## Data on crystals that contain oxygen: formation energy and volume per atom

The values in this table are calculated formation energy and volume per atom for 16 crystals that contain oxygen, obtained with MACE-MPA-0 as implemented in MACE 0.3.16.

```
crystal,structure,formation energy (eV/atom),volume per atom (Å³)
SrO2,I4_1/amd,-1.3749,19.98
Bi2O3,P-4b2,-1.1743,18.87
BaCu2GeO4,P-3m1,-1.1295,16.85
CaO2,I4_1/amd,-1.5379,16.64
Sr3Sn2O7,Cmcm,-2.4739,14.67
NaCa2Nb3O10,P4/mmm,-2.7821,14.67
TaBiO4,Cmmm,-2.2875,14.56
BaTi2PbO6,Pmm2,-2.8507,14.08
CaZn5O6,P31m,-1.8022,13.18
TiSnO3,Imma,-2.3591,12.39
MgCdO2,Pmmn,-1.9345,11.69
TiSnO4,Cmmm,-2.4816,11.63
MgZnRh4O8,F-43m,-1.2226,11.59
Hf3SiO8,Immm,-3.3702,11.47
Hf3SnO8,Pm-3m,-3.1252,10.99
LaYAl2O6,Fm-3m,-3.3970,10.71
```

Across the table, the volume per atom tends to be larger in crystals whose formation energy is higher. MgZnRh4O8 and NaCa2Nb3O10 go against this tendency. The formation energy of MgZnRh4O8 is higher (−1.2226 eV/atom against −2.7821 eV/atom), yet its volume per atom is smaller: 11.59 Å³ against 14.67 Å³. The largest volume per atom in the table belongs to SrO2, at 19.98 Å³, and the smallest to LaYAl2O6, at 10.71 Å³.